Calculated density of states near the Fermi level and defect formation energy of point defects in crystals that contain zirconium

The following table reports calculated density of states near the Fermi level and defect formation energy for 11 point defects in crystals that contain zirconium, obtained with r2SCAN in the unnamed plane-wave code.

| crystal | crystal structure | defect | DOS within 0.4 eV of the Fermi level (states/eV per atom) | defect formation energy (eV) |
|---|---|---|---|---|
| ZrTi2C3 | P-3m1 | Zr vacancy, cell of 23 atoms | 0.28 | 8.97 |
| ZrMo2 | I4_1/amd | Zr vacancy, −0.8% biaxial strain in the (001) plane, cell of 23 atoms | 0.81 | 5.23 |
| Zr3CN | R3c | C-on-N antisite, cell of 30 atoms | 0.59 | 2.06 |
| Zr3Hf2N5 | C2/m | Zr vacancy (site 1 of 2), cell of 29 atoms | 0.24 | 2.02 |
| ZrTiSi4 | Amm2 | Si vacancy (site 4 of 4), cell of 29 atoms | 0.28 | 1.51 |
| ZrTa4C5 | R-3m | C vacancy (site 2 of 3), cell of 39 atoms | 0.30 | 1.38 |
| Zr6Co4Si5Ge | Cm | Si interstitial, cell of 49 atoms | 0.65 | 1.30 |
| ZrTi3Si8 | Amm2 | Si vacancy (next to 6 Si, 4 Ti and 2 Zr), cell of 35 atoms | 0.29 | 0.91 |
| ZrCuSi2 | P4/nmm | B interstitial, −1% biaxial strain in the (001) plane, cell of 33 atoms | 0.22 | 0.57 |
| ZrHf | WC type | Hf-on-Zr antisite, cell of 36 atoms | 0.86 | 0.01 |
| Zr3AlIn2 | P4/mmm | H interstitial, cell of 25 atoms | 0.58 | −0.08 |

We find no evident connection between the defect formation energy and the density of states near the Fermi level for this set of crystals. Separating the 3 crystals that contain titanium from the rest gives mean values of the density of states near the Fermi level of 0.28 states/eV per atom and 0.53 states/eV per atom, respectively. Each defect is neutral, and its energy is stated for atoms exchanged with the pure elements.